### Table of effective hole mass and band gap for single layers that contain selenium

The data set covers 14 single layers that contain selenium. Their effective hole mass and band gap are computed values, from r2SCAN calculations run in VASP.

| crystal | hole mass (mₑ) | band gap (eV) |
|---|---|---|
| Ga8TeSe5S2 | 0.276 | 2.210 |
| Ge6Pb2Se5S3 | 0.483 | 1.344 |
| Al8Te4Se3S | 0.238 | 1.873 |
| PdPtTe2Se2 | 0.747 | 1.468 |
| Pd2Pt2TeSe4S3 | 1.052 | 1.521 |
| Ga8TeSe3S4 | 0.287 | 2.417 |
| Pd2Pt2Te3Se4S | 2.304 | 1.531 |
| BiAs3Te3Se3 | 0.368 | 0.663 |
| Ge2SeS3 | 0.355 | 0.528 |
| ZrSn2SeS5 | 0.496 | 1.159 |
| PtTeSe | 0.857 | 1.161 |
| ZrSn2Se5S | 0.344 | 0.728 |
| Sn3Se5S | 0.406 | 1.233 |
| ZrHf3Se8 | 0.198 | 0.951 |

Across these entries, band gap does not follow effective hole mass in any obvious way.